Crystals that contain carbon: density and volume per atom

This table gives calculated density and volume per atom of 14 crystals that contain carbon. The calculations were done with r2SCAN in VASP. The mean atomic mass needs no calculation, since it follows from each formula.

```
crystal	density (g/cm³)	mean atomic mass (u)	volume per atom (Å³)
CsC (CsCl type)	3.7	72.46	32.7
Se2C (Cmce)	3.0	56.65	31.1
Sn3C (R3m)	6.2	92.04	24.8
CdSb2C (I-42d)	6.4	91.99	23.8
BiC (rock salt)	11.0	110.50	16.7
Cd3C2 (P-3m1)	7.6	72.25	15.9
LaRh3C (Pm-3m)	10.1	91.93	15.2
Ta3C2 (P-3m1)	14.7	113.37	12.8
SiC (P4/nmm)	2.9	20.05	11.7
TaC (rock salt)	14.4	96.48	11.1
TaCN (P4/nmm)	10.9	68.99	10.5
SiC (P1)	3.2	20.05	10.3
CoC (rock salt)	7.4	35.47	7.9
Be2C (antifluorite)	2.5	10.01	6.8
```

Most crystals with a higher density also have a higher mean atomic mass, with some exceptions. Compare TaCN and Sn3C. With 10.9 g/cm³, the density of TaCN is higher than the 6.2 g/cm³ of Sn3C, yet its mean atomic mass, 68.99 u, is lower than 92.04 u.

Although the atoms of Sn3C are heavier than those of TaCN, Sn3C is less dense. The reason is its larger volume per atom, 24.8 Å³ compared with 10.5 Å³. Density is mean atomic mass divided by volume per atom, so the extra volume outweighs the extra mass. The highest density belongs to Ta3C2 with 14.7 g/cm³, the lowest density to Be2C with 2.5 g/cm³. BiC and TaCN nearly match in density (11.0 g/cm³ and 10.9 g/cm³), whereas their mean atomic masses stand clearly apart at 110.50 u and 68.99 u.